# Films with (100) faces: calculated band gap and ionisation energy

We calculated the band gap and ionisation energy of 10 films with (100) faces with HSE06@PBE, using GPAW 26.7.0, and the results are collected in the table. Before these calculations, the structures had been relaxed with a different method, PBEsol.

| crystal | crystal structure | film | band gap (eV) | ionisation energy (eV) |
|---|---|---|---|---|
| BeO(100) | P4_2/mnm | 11.5 Å | 7.39 | 8.264 |
| Ga2O3(100) | C2/m | 6.0 Å | 3.97 | 8.403 |
| LiAlBr4(100) | Cmmm | 16.8 Å | 1.99 | 6.962 |
| Ga2AsP(100) | Pmn2_1 | 3.9 Å | 2.38 | 5.808 |
| Zn5Te4Se(100) | I-4 | 14.2 Å | 2.05 | 5.752 |
| SnSiO4(100) | I-4 | 10.5 Å | 4.33 | 9.347 |
| InHO2(100) | Pmn2_1 | 8.2 Å | 3.19 | 7.547 |
| CsSrBr3(100) | Pnma | 8.4 Å | 5.36 | 7.399 |
| ZnO(100) | P4_2/mnm | 5.5 Å | 3.23 | 6.957 |
| ZrO2(100) | – | 8 Å, O at the surface | 5.50 | 8.533 |

As a rule, though not a strict one, the crystals with a larger band gap are also those with a higher ionisation energy. The tendency does not always hold. For BeO(100) the band gap is 7.39 eV, for SnSiO4(100) it is 4.33 eV. The ionisation energy of BeO(100) is 8.264 eV, which is lower than the 9.347 eV of SnSiO4(100).